# Computed mean nearest-neighbour distance, Young's modulus and longitudinal speed of sound of crystals of three elements

Each row of the table is one of 9 crystals of three elements, and the columns give the mean nearest-neighbour distance, Young's modulus and longitudinal speed of sound. All values come from calculations with PET-OMat-S, run in UPET.

```
crystal,structure,mean nearest-neighbour distance (Å),Young's modulus (GPa),longitudinal speed of sound (km/s)
Al6CoCu2,P-3m1,2.445,105.18,6.088
AlCo2Rh,Immm,2.498,206.41,5.905
TiTaSi2,R-3m,2.549,97.24,4.971
ZrHf3Mn8,P3m1,2.570,110.09,4.428
LiGaGe,half-Heusler,2.602,76.15,4.408
GaIn3As4,Amm2,2.591,67.81,4.038
AlInPt5,P4/mmm,2.616,140.04,3.911
AuPd3Sn4,C2/m,2.760,51.12,3.421
CdHg5S6,Pm,2.588,46.05,3.258
```

There is a tendency, with some exceptions, for the longitudinal speed of sound to be higher in crystals where the Young's modulus is higher. Compare AlInPt5 with TiTaSi2. Although AlInPt5 has the higher Young's modulus (140.04 GPa, against 97.24 GPa for TiTaSi2), its longitudinal speed of sound of 3.911 km/s is lower than the 4.971 km/s of TiTaSi2. For the 3 crystals in the table that contain aluminium, the Young's modulus averages 150.54 GPa, while the remaining crystals average 74.74 GPa. The Young's modulus ranges from 46.05 GPa for CdHg5S6 to 206.41 GPa for AlCo2Rh.